Band gaps across crystals of space group P2_1/m that contain nitrogen

The table lists the band gaps of 6 crystals of space group P2_1/m that contain nitrogen, calculated with PBE in SIESTA. We obtain the mean atomic mass from the formula, not from the calculations.

| crystal | band gap (eV) | mean atomic mass (u) |
|---|---|---|
| ZrHfNbN3 | 0.00 | 67 |
| Zr2HfN3 | 0.00 | 67 |
| Sc3AlN4 | 0.30 | 27 |
| GeSn2N4 | 0.31 | 52 |
| Sc3InN4 | 0.87 | 38 |
| Hf2GeN4 | 1.42 | 69 |

Knowing the mean atomic mass tells us little about the band gap here.